### Computed formation energy, minimum direct gap and phonon-limited hole mobility at 300 K of crystals that contain magnesium

Here we have 9 crystals that contain magnesium, and the table gives their formation energy, minimum direct gap and phonon-limited hole mobility at 300 K as we calculate them with r2SCAN in VASP 6.6.1. Mobilities combine HSE06 bands (VASP) with GGA electron–phonon couplings (Quantum ESPRESSO).

| crystal | structure | formation energy (eV/atom) | minimum direct gap (eV) | hole mobility at 300 K (cm²/(V s)) |
|---|---|---|---|---|
| MgSe | rock salt | -1.46 | 3.45 | 22.79 |
| MgSe | NiAs type | -1.45 | 3.26 | 19.94 |
| Mg2TeSe | R-3m | -1.19 | 1.92 | 60.58 |
| SrMg2As2 | P-3m1 | -1.17 | 2.21 | 73.05 |
| MgZn2SeS2 | P3m1 | -1.15 | 2.27 | 40.33 |
| MgTe | rock salt | -0.98 | 2.83 | 33.49 |
| BaMg2Sb2 | P-3m1 | -0.95 | 1.93 | 147.17 |
| MgGeN2 | I-42d | -0.76 | 3.16 | 56.49 |
| MgZrTlIr | F-43m | -0.34 | 1.27 | 137.76 |

When the phonon-limited hole mobility at 300 K goes up, the minimum direct gap mostly goes down. Take MgSe (rock salt) and MgSe (NiAs type). The phonon-limited hole mobility at 300 K of MgSe (rock salt) is higher, 22.79 cm²/(V s) against 19.94 cm²/(V s), but its minimum direct gap, 3.45 eV, is larger than that of MgSe (NiAs type), 3.26 eV. Group the 4 crystals that contain selenium together, and their mean phonon-limited hole mobility at 300 K comes to 35.91 cm²/(V s). The rest come to 89.59 cm²/(V s). The phonon-limited hole mobility at 300 K runs from 19.94 cm²/(V s) for MgSe (NiAs type) up to 147.17 cm²/(V s) for BaMg2Sb2.